**Log entry: change in volume per atom, substitution energy, maximum gap near the Fermi level and distance to the site's neighbours of point defects in crystals that contain antimony**

Below are the change in volume per atom, substitution energy, maximum gap near the Fermi level and distance to the site's neighbours for 8 point defects in crystals that contain antimony. I computed every value with PBE+D3(BJ) in the unnamed code.

```
crystal     crystal structure                                                                defect  change in volume (%)  substitution energy (eV)  max. gap near the Fermi level (eV)  mean distance to neighbours (Å)
BiSb3Te5Se                R3m                                             N-doped, cell of 40 atoms                  -1.9                      2.49                               0.292                            2.167
BiSb3Te4S2                R3m                                             P-doped, cell of 30 atoms                  -1.2                      1.49                               0.286                            2.779
SbI3                      R-3  Si-doped, −0.5% biaxial strain in the (0001) plane, cell of 32 atoms                  -0.8                      1.05                               1.336                            2.805
SbI3Cl8                   P-1                                             O-doped, cell of 36 atoms                  -1.5                      0.97                               0.474                            1.847
InSbTe2S                  R3m                                             P-doped, cell of 35 atoms                  -1.8                      0.95                               0.279                            2.833
Sb2Se3                   Pnma                                             I-doped, cell of 40 atoms                   1.8                      0.21                               0.755                            3.143
BiSbTeSe2                 R3m                                             I-doped, cell of 35 atoms                   1.4                      0.05                               0.424                            3.163
BiSbTe2Se                  Cm                                            Mg-doped, cell of 30 atoms                  -2.2                     -0.92                               0.249                            2.941
```

- Crystals with a higher substitution energy mostly have a smaller distance to the site's neighbours, though not in every case.
- I note P-doped BiSb3Te4S2 as an exception. Against O-doped SbI3Cl8, it has the higher substitution energy (1.49 eV against 0.97 eV), while its distance to the site's neighbours is larger (2.779 Å against 1.847 Å).
- Of all rows, N-doped BiSb3Te5Se shows the highest substitution energy, at 2.49 eV. The lowest substitution energy belongs to Mg-doped BiSbTe2Se, at -0.92 eV.